### The formation energy, Fermi velocity, density of states near the Fermi level and volume per atom of crystals of space group R3m

The following table gives calculated formation energy, Fermi velocity, density of states near the Fermi level and volume per atom for 9 crystals of space group R3m. The calculations used LDA as implemented in SIESTA.

```
crystal,formation energy (eV/atom),mean Fermi velocity (×10⁵ m/s),DOS within 0.2 eV of the Fermi level (states/eV per atom),volume per atom (Å³)
NbGeSnC,0.4082,6.7,0.5,18.623
TaGe2Sb,0.2236,3.8,0.6,20.115
InAuIN,0.2158,3.0,0.4,20.424
VGaSi2,0.1577,4.7,0.8,14.108
NbGe2Sb,0.1001,3.4,0.6,20.166
NiPtSe2,-0.1296,5.6,0.6,17.331
TiMoC,-0.4883,2.7,0.7,12.236
ZrNbC,-0.5850,3.8,0.7,14.944
MgCrPCl,-0.6627,2.5,0.4,18.180
```

Among the crystals listed, InAuIN has the largest volume per atom, at 20.424 Å³, and TiMoC the smallest volume per atom, at 12.236 Å³. As the volume per atom increases, the density of states near the Fermi level tends to decrease. Take NbGe2Sb and MgCrPCl. The volume per atom of NbGe2Sb is larger, 20.166 Å³ against 18.180 Å³, but its density of states near the Fermi level, 0.6 states/eV per atom, is higher than that of MgCrPCl, 0.4 states/eV per atom. The volume per atom hardly distinguishes TaGe2Sb from InAuIN, at 20.115 Å³ and 20.424 Å³, whereas the density of states near the Fermi level differs clearly: 0.6 states/eV per atom against 0.4 states/eV per atom.